Using UPET 0.3.1 with PET-MAD-S 1.6, Poisson's ratio, longitudinal speed of sound, transverse speed of sound and Young's modulus were computed for 15 crystals that contain potassium, and these values make up the table below.

| crystal | structure | Poisson's ratio | longitudinal speed of sound (km/s) | transverse speed of sound (km/s) | Young's modulus (GPa) |
|---|---|---|---|---|---|
| KWN2F | P4/mmm | 0.22 | 6.7 | 4.03 | 268.4 |
| CsKMg2F6 | Fm-3m | 0.22 | 5.7 | 3.42 | 115.2 |
| K2ZnCdP2 | P-6m2 | 0.23 | 4.7 | 2.77 | 63.6 |
| KScTe2 | R-3m | 0.12 | 3.6 | 2.36 | 54.0 |
| KInSn | half-Heusler | 0.28 | 3.2 | 1.75 | 35.2 |
| K2ZnSiSe4 | I-4 | 0.32 | 3.5 | 1.80 | 31.0 |
| K6Au2Si3Ge5 | Pm | 0.27 | 3.2 | 1.79 | 30.5 |
| RbK3Bi8 | P-4m2 | 0.35 | 2.5 | 1.20 | 27.8 |
| K5Br2Cl3 | C2/m | 0.24 | 3.7 | 2.13 | 26.1 |
| K4ZnAs2 | R-3m | 0.28 | 3.5 | 1.94 | 23.4 |
| K4Se5S | Cm | 0.27 | 3.0 | 1.70 | 23.1 |
| KClF2 | R-3m | 0.36 | 3.8 | 1.77 | 23.0 |
| CsKSe3 | Cmc2_1 | 0.25 | 2.6 | 1.52 | 22.6 |
| K4HgAsP | R3m | 0.31 | 3.0 | 1.57 | 19.2 |
| Cs3KSe6 | Cm | 0.28 | 2.2 | 1.25 | 16.1 |

If the rows are compared pairwise, the one with the higher Poisson's ratio usually has the lower transverse speed of sound. Against the tendency, K2ZnSiSe4 combines a higher Poisson's ratio than CsKSe3 (0.32 against 0.25) with a transverse speed of sound that is higher (1.80 km/s against 1.52 km/s). Another exception appears with KClF2 and Cs3KSe6: KClF2 has the higher Poisson's ratio (0.36 against 0.28), yet its transverse speed of sound is higher than that of Cs3KSe6 (1.77 km/s against 1.25 km/s). Of all entries, KClF2 shows the highest Poisson's ratio (0.36), while KScTe2 shows the lowest (0.12).